Calculated band gaps of crystals that contain selenium

Consider the following 17 crystals that contain selenium. Their band gaps were calculated using VASP 6.6.1 at the HSE06 level, and the results are given in the table. The crystal structures had been relaxed beforehand with r2SCAN. The mean atomic mass listed here is fixed by the formula and is not part of the computed data.

| crystal | band gap (eV) | mean atomic mass (u) |
|---|---|---|
| Cd8SeS7 (P2/m) | 0.89 | 75 |
| In4CdP4Se (R3m) | 1.24 | 77 |
| Na2Cu2TeSe (P4mm) | 1.26 | 63 |
| Ge2SnTe2Se (P-3m1) | 0.17 | 100 |
| AlAgSe2 (R3m) | 0.00 | 73 |
| ZnSe (zinc blende) | 2.43 | 72 |
| Hg2SnTe2Se (P-3m1) | 0.00 | 142 |
| VPb2Se2ClO8 (P2_1) | 2.41 | 56 |
| TiCu2Se3 (Imm2) | 1.24 | 69 |
| NbCu3Se4 (I-42m) | 0.93 | 75 |
| In2CdSe3S (P1) | 2.01 | 87 |
| Hg5Te4Se (I4/mmm) | 0.00 | 159 |
| Au3BiSe4 (C2/m) | 0.00 | 139 |
| MgHg2Se2S (P3m1) | 0.00 | 103 |
| MgAu2SiSe3S (Cm) | 1.17 | 89 |
| Zn3TeSe2 (P-3m1) | 0.00 | 80 |
| MgZnTeSe (Cc) | 2.71 | 74 |

Splitting the table, the mean band gap is 0.00 eV for the 3 crystals that contain mercury and 1.18 eV for the remaining ones. The band gap and the mean atomic mass broadly move in opposite directions: the crystals with a larger band gap are, for the most part, those with a lower mean atomic mass. Compare MgAu2SiSe3S with AlAgSe2: MgAu2SiSe3S has the larger band gap, 1.17 eV as against 0.00 eV, and yet its mean atomic mass (89 u) is higher than that of AlAgSe2 (73 u).